**Calculated change in volume per atom and maximum gap near the Fermi level of tin-doped crystals**

This table holds 10 tin-doped crystals. For each one it gives the change in volume per atom and maximum gap near the Fermi level, as calculated with r2SCAN in GPAW.

```
crystal    crystal structure                      defect  change in volume (%)  max. gap near the Fermi level (eV)
SrGaSiH                 P3m1  Sn-doped, cell of 36 atoms                   1.5                               0.613
B3SbAs2                 P3m1  Sn-doped, cell of 24 atoms                   2.2                               0.777
Al2Ga3As5                R3m  Sn-doped, cell of 30 atoms                   1.7                               0.635
AlGeP                   P3m1  Sn-doped, cell of 24 atoms                   2.0                               0.723
SiGe2                  I-4m2  Sn-doped, cell of 30 atoms                   1.5                               0.707
In4AsP3                P-43m  Sn-doped, cell of 32 atoms                   1.4                               0.485
AlGaInSb3                 Cm  Sn-doped, cell of 24 atoms                   1.0                               0.248
B3AsP2                  Imm2  Sn-doped, cell of 30 atoms                   1.8                               1.047
Al5InAs6                  Cm  Sn-doped, cell of 24 atoms                   2.5                               1.002
Al2SbAs                  R3m  Sn-doped, cell of 28 atoms                   0.0                               0.680
```

The change in volume per atom ranges from 0.0 % for Sn-doped Al2SbAs to 2.5 % for Sn-doped Al5InAs6. The table shows a trend. When the maximum gap near the Fermi level is larger, the change in volume per atom is mostly larger too. Among the departures from this tendency is Sn-doped B3AsP2. Its maximum gap near the Fermi level of 1.047 eV exceeds the 0.777 eV of Sn-doped B3SbAs2, whereas its change in volume per atom (1.8 %) is smaller than the 2.2 % found for Sn-doped B3SbAs2.